Computed lattice parameter c and formation energy: crystals of space group C2

For 12 crystals of space group C2, lattice parameter c and formation energy were calculated with rVV10, using the unnamed code.

```
crystal         c (Å)  formation energy (eV/atom)
Zr2HfTe2Se2S2  6.4932                       -1.26
ZrHf2Te2Se2S2  6.5042                       -1.24
VCrP2Se8       6.4084                       -0.24
TeSe5          7.4570                        0.00
Zr3Te2Se2S2    6.4743                       -1.27
VNiP2S6        6.6132                       -0.48
VCoP2S6        6.6294                       -0.48
TiVP2Te6       7.3965                       -0.15
VMnP2S6        6.7245                       -0.57
Te5Se          7.7053                        0.00
VFeP2S6        6.6447                       -0.50
BiTeS2         7.0207                       -0.24
```

3 crystals here contain zirconium. Their formation energy averages -1.26 eV/atom, against -0.30 eV/atom for the others. Where the lattice parameter c is larger, the formation energy is usually higher too. An exception: VMnP2S6 has a larger lattice parameter c than VCrP2Se8 (6.7245 Å against 6.4084 Å), while its formation energy is lower (-0.57 eV/atom against -0.24 eV/atom).